### Elastic constant C11, elastic constant C12 and elastic constant C33 of crystals of three elements

What follows is a table of 8 crystals of three elements with their elastic constant C11, elastic constant C12 and elastic constant C33. None of the values is measured. All were calculated at the PBEsol level using the unnamed code.

\begin{tabular}{lrrrr}
\hline
crystal & structure & C11 (GPa) & C12 (GPa) & C33 (GPa) \\
\hline
Si2Ge3C & P3m1 & 162 & 54 & 219 \\
Ga3AsN2 & I-4m2 & 203 & 88 & 159 \\
Si4GeC5 & P3m1 & 482 & 105 & 523 \\
Li2ZrF6 & P-31m & 98 & 30 & 116 \\
TaSi3C4 & P3m1 & 433 & 115 & 492 \\
Li2PbF6 & P321 & 66 & 32 & 51 \\
Pt6SiGe2 & P-62m & 275 & 214 & 235 \\
Ce2CuO4 & I4/mmm & 281 & 154 & 258 \\
\hline
\end{tabular}

No crystal in the table exceeds Si4GeC5 in elastic constant C33, which reaches 523 GPa there, and none falls below Li2PbF6, at 51 GPa. The elastic constant C11 and the elastic constant C33 tend to move together. A higher elastic constant C11 usually comes with a higher elastic constant C33, but not in every case. Ga3AsN2 does not fit this tendency: its elastic constant C11 is higher than that of Si2Ge3C (203 GPa against 162 GPa), yet its elastic constant C33 is lower (159 GPa against 219 GPa). Averaged over the 3 crystals that contain carbon, the elastic constant C33 comes to 411 GPa. For the remaining crystals the mean is 164 GPa.